We calculated the density, lattice parameter a and formation energy of 17 crystals of space group Fm-3m that contain bromine with PET-OMAD-S, using UPET 0.3.1, and collect the results in the table below.

```
crystal,density (g/cm³),a (Å),formation energy (eV/atom)
Cs3YBr6,3.6,12.160,-1.951
Cs3ScBr6,3.7,11.865,-1.891
Cs3LuBr6,4.0,12.035,-1.813
Cs3LaBr6,3.5,12.460,-1.799
Na6CdBr8,3.6,11.848,-1.528
Cs2SnBr6,4.6,10.802,-1.397
Cs2CdPbBr6,4.9,11.335,-1.381
Rb2SnBr6,4.3,10.627,-1.342
K2SnBr6,3.9,10.522,-1.304
Cs2AgBiBr6,5.0,11.187,-1.245
Cs2TeBr6,4.5,10.885,-1.233
Cs2PtBr6,5.2,10.618,-1.196
Cs2SeBr6,4.5,10.672,-1.122
Rb2SeBr6,4.2,10.470,-1.072
K2SeBr6,3.8,10.348,-1.039
Ag2SnBr6,5.3,10.087,-0.308
Ag2SeBr6,5.3,9.891,-0.072
```

Among the crystals considered, Ag2SeBr6 has the highest formation energy (-0.072 eV/atom), whereas Cs3YBr6 has the lowest formation energy (-1.951 eV/atom). In general, the lattice parameter a decreases as the formation energy increases, so that a higher formation energy mostly goes with a smaller lattice parameter a. For Cs2TeBr6 and Rb2SnBr6 the trend is reversed: Cs2TeBr6 has the higher formation energy of the two (-1.233 eV/atom against -1.342 eV/atom), while its lattice parameter a is larger (10.885 Å against 10.627 Å). The steps down the group in the series Cs3ScBr6 -1.891 eV/atom, Cs3YBr6 -1.951 eV/atom, Cs3LaBr6 -1.799 eV/atom do not produce a uniform change in the formation energy.